Results for crystals that contain scandium: elastic constant C13 and longitudinal speed of sound

For 17 crystals that contain scandium, the elastic constant C13 and longitudinal speed of sound were calculated with MACE-MPA-0, using MACE. The values are collected below.

```
crystal    structure  C13 (GPa)  longitudinal speed of sound (km/s)
SrSc2B2O7        R32         48                                 6.1
Sc2PbB2O7        R32         54                                 5.2
ScAuSn      P6_3/mmc         59                                 4.0
ScGaN2          P3m1         73                                 6.0
YScIn2N4         R3m         83                                 6.6
LaScB2O6         R-3         88                                 6.8
YSc2Ga2N5        R3m         88                                 7.1
Sc2TiAlO6        R32         90                                 7.5
ScCrAu2O4      P-3m1         90                                 4.7
ScAlInN3        P3m1        102                                 7.8
LuScAs2O8      I-4m2        103                                 6.4
ScFeO3           R3c        103                                 7.6
ScIn3O6           R3        104                                 6.2
ScSbO4      I4_1/amd        107                                 6.8
ScAl3O6        P-3m1        122                                 9.5
ScAl2BiO6     P4/mmm        130                                 7.2
ScNbSi2O8      I-4m2        141                                 8.7
```

Crystals with a higher longitudinal speed of sound mostly have a higher elastic constant C13 as well, though not in every case. One case against the tendency: YSc2Ga2N5 has a longitudinal speed of sound of 7.1 km/s and ScIn3O6 one of 6.2 km/s, but the elastic constant C13 of YSc2Ga2N5 (88 GPa) is lower than that of ScIn3O6 (104 GPa). The mean longitudinal speed of sound is 8.0 km/s for the 4 crystals that contain aluminium and 6.3 km/s for those that do not.